For 9 point defects in crystals that contain tellurium, the distance to the site's neighbours and change in volume per atom were computed at the r2SCAN+D3(BJ) level with GPAW. The table gives the results.

```
crystal    crystal structure                      defect  mean distance to neighbours (Å)  change in volume (%)
Ga3InTe4                P3m1                       25% P                            2.392                -8.326
Hf2TeSe2S               P3m1                      25% Cl                            2.698                -0.178
Ga4TeSe2S               P3m1  Sb-doped, cell of 32 atoms                            2.595                 0.810
BiSbTeSe2                 Cm  Cl-doped, cell of 30 atoms                            2.975                 0.715
InSiTe3                P-31m  Sn-doped, cell of 30 atoms                            3.063                 0.192
SnTeS                   P3m1                      25% Ga                            2.888                -0.791
GaInTe2                 P3m1                    5.56% Br                            2.853                -0.672
Te                    P3_121                     5.56% I                            3.101                 1.142
WTeSe                 P6_3mc  As-doped, cell of 24 atoms                            2.518                -0.808
```

No crystal in the table exceeds the distance to the site's neighbours of Te with 5.56% I, and none falls below that of Ga3InTe4 with 25% P. The table shows a tendency for the change in volume per atom to rise along with the distance to the site's neighbours. An exception appears between SnTeS with 25% Ga (distance to the site's neighbours 2.888 Å, change in volume per atom -0.791 %) and Sb-doped Ga4TeSe2S (distance to the site's neighbours 2.595 Å, change in volume per atom 0.810 %). The distance to the site's neighbours is larger for SnTeS with 25% Ga, but its change in volume per atom is smaller.